Crystals that contain oxygen: band gap, bulk modulus and elastic constant C13

The table lists band gap, bulk modulus and elastic constant C13 for 19 crystals that contain oxygen, calculated with r2SCAN in VASP.

```json
[
  {"crystal": "RbClO3", "structure": "R3m", "band gap (eV)": 5.734, "bulk modulus (GPa)": 22, "C13 (GPa)": 15.15},
  {"crystal": "KClO3", "structure": "R3m", "band gap (eV)": 5.587, "bulk modulus (GPa)": 21, "C13 (GPa)": 16.33},
  {"crystal": "BaSbPO2", "structure": "P4/mmm", "band gap (eV)": 0.000, "bulk modulus (GPa)": 93, "C13 (GPa)": 25.75},
  {"crystal": "TiSnO3", "structure": "P4mm", "band gap (eV)": 1.222, "bulk modulus (GPa)": 77, "C13 (GPa)": 56.20},
  {"crystal": "PbO", "structure": "P4_2/mmc", "band gap (eV)": 0.000, "bulk modulus (GPa)": 67, "C13 (GPa)": 59.90},
  {"crystal": "LaAgO2", "structure": "R-3m", "band gap (eV)": 3.311, "bulk modulus (GPa)": 100, "C13 (GPa)": 70.20},
  {"crystal": "Al2CuAgO4", "structure": "P-6m2", "band gap (eV)": 1.331, "bulk modulus (GPa)": 182, "C13 (GPa)": 78.09},
  {"crystal": "Y2CuAgO4", "structure": "P-6m2", "band gap (eV)": 2.400, "bulk modulus (GPa)": 121, "C13 (GPa)": 84.92},
  {"crystal": "Zr2CO", "structure": "P4/mmm", "band gap (eV)": 0.000, "bulk modulus (GPa)": 231, "C13 (GPa)": 90.28},
  {"crystal": "Bi2O3", "structure": "P-3m1", "band gap (eV)": 1.475, "bulk modulus (GPa)": 128, "C13 (GPa)": 98.72},
  {"crystal": "CaTaNO2", "structure": "P4/mmm", "band gap (eV)": 0.857, "bulk modulus (GPa)": 218, "C13 (GPa)": 100.28},
  {"crystal": "MgCdO2", "structure": "P4/mmm", "band gap (eV)": 1.009, "bulk modulus (GPa)": 156, "C13 (GPa)": 108.19},
  {"crystal": "ZnO", "structure": "wurtzite", "band gap (eV)": 1.224, "bulk modulus (GPa)": 149, "C13 (GPa)": 109.39},
  {"crystal": "ReMoO6", "structure": "P4mm", "band gap (eV)": 0.000, "bulk modulus (GPa)": 194, "C13 (GPa)": 113.32},
  {"crystal": "AgO", "structure": "P4_2/mmc", "band gap (eV)": 0.000, "bulk modulus (GPa)": 120, "C13 (GPa)": 116.46},
  {"crystal": "ThGeO4", "structure": "I4_1/amd", "band gap (eV)": 4.635, "bulk modulus (GPa)": 169, "C13 (GPa)": 120.33},
  {"crystal": "LaNbGe2O8", "structure": "I-4m2", "band gap (eV)": 2.847, "bulk modulus (GPa)": 178, "C13 (GPa)": 120.85},
  {"crystal": "SnO2", "structure": "P4_2/mnm", "band gap (eV)": 1.732, "bulk modulus (GPa)": 215, "C13 (GPa)": 159.43},
  {"crystal": "RuO2", "structure": "rutile", "band gap (eV)": 0.000, "bulk modulus (GPa)": 284, "C13 (GPa)": 208.98}
]
```

Elastic constant C13 ranges from 15.15 GPa for RbClO3 to 208.98 GPa for RuO2. As bulk modulus rises, elastic constant C13 mostly rises too. Against this tendency, the bulk modulus of Al2CuAgO4 exceeds that of AgO (182 GPa against 120 GPa), while its elastic constant C13 is lower: 78.09 GPa against 116.46 GPa.

Not all of these crystals are necessarily makeable, which these calculations cannot show. Some exist only on paper.